Calculations with LDA in GPAW 26.7.0 yielded the Fermi velocity and density of states near the Fermi level of 9 crystals of three elements, which are listed below. Prior to these calculations, the geometries were relaxed with PBE+D3(BJ). The mean atomic mass is not a calculated quantity but follows directly from the chemical formula.

\begin{tabular}{lrrrr}
\hline
crystal & structure & mean Fermi velocity (×10⁵ m/s) & DOS within 0.2 eV of the Fermi level (states/eV per atom) & mean atomic mass (u) \\
\hline
InAuSe2 & R3m & 3.489 & 0.223 & 117.43 \\
AuSbS2 & P4mm & 10.574 & 0.228 & 95.71 \\
In2BiSb & P4mm & 6.431 & 0.290 & 140.09 \\
InCuO2 & P4mm & 5.656 & 0.298 & 52.59 \\
SnPbBi2 & R3m & 3.476 & 0.354 & 185.97 \\
HfTeS & R3m & 2.095 & 0.389 & 112.72 \\
Fe2AsCl & P4mm & 2.932 & 0.516 & 55.52 \\
InAuO2 & P4mm & 2.238 & 0.609 & 85.95 \\
NbSeS & R3m & 2.313 & 0.892 & 67.98 \\
\hline
\end{tabular}

Among the crystals considered, AuSbS2 has the highest Fermi velocity (10.574 ×10⁵ m/s) and HfTeS the lowest (2.095 ×10⁵ m/s). As a rule, though not without exceptions, crystals whose Fermi velocity is higher have a lower density of states near the Fermi level. Not all crystals follow this pattern. The Fermi velocity is higher for In2BiSb (6.431 ×10⁵ m/s) than for InAuSe2 (3.489 ×10⁵ m/s), whereas the density of states near the Fermi level of In2BiSb (0.290 states/eV per atom) is higher than that of InAuSe2 (0.223 states/eV per atom). Another departure concerns NbSeS, whose Fermi velocity of 2.313 ×10⁵ m/s exceeds the 2.095 ×10⁵ m/s of HfTeS, while its density of states near the Fermi level of 0.892 states/eV per atom is higher than the 0.389 states/eV per atom obtained for HfTeS.